Listed below are the Fermi velocity, Poisson's ratio and longitudinal speed of sound of 11 crystals of two elements, as calculated using HSE06 and the unnamed code.

| crystal | structure | mean Fermi velocity (×10⁵ m/s) | Poisson's ratio | longitudinal speed of sound (km/s) |
|---|---|---|---|---|
| VPt2 | Immm | 6.58 | 0.31 | 5.07 |
| VRu3 | Cu3Au type | 5.87 | 0.28 | 6.99 |
| V2Ga | I4/mmm | 4.73 | 0.25 | 6.70 |
| IrPb | NiAs type | 9.95 | 0.35 | 3.70 |
| Zn2Sn | antifluorite | 12.35 | 0.42 | 3.21 |
| GaPd | CsCl type | 10.39 | 0.40 | 4.31 |
| NiSi2 | fluorite | 7.67 | 0.35 | 6.87 |
| RhPb | NiAs type | 10.06 | 0.36 | 3.80 |
| CuAg | Pmmn | 12.35 | 0.38 | 3.83 |
| TiCu2 | P6/mmm | 5.25 | 0.31 | 5.46 |
| VMo3 | Fm-3m | 8.13 | 0.32 | 6.66 |

The Poisson's ratio tends to be higher where the Fermi velocity is higher, although the trend is not strict. One departure from the trend involves VRu3 and TiCu2: VRu3 has the higher Fermi velocity of the two (5.87 ×10⁵ m/s versus 5.25 ×10⁵ m/s) but the lower Poisson's ratio (0.28 versus 0.31).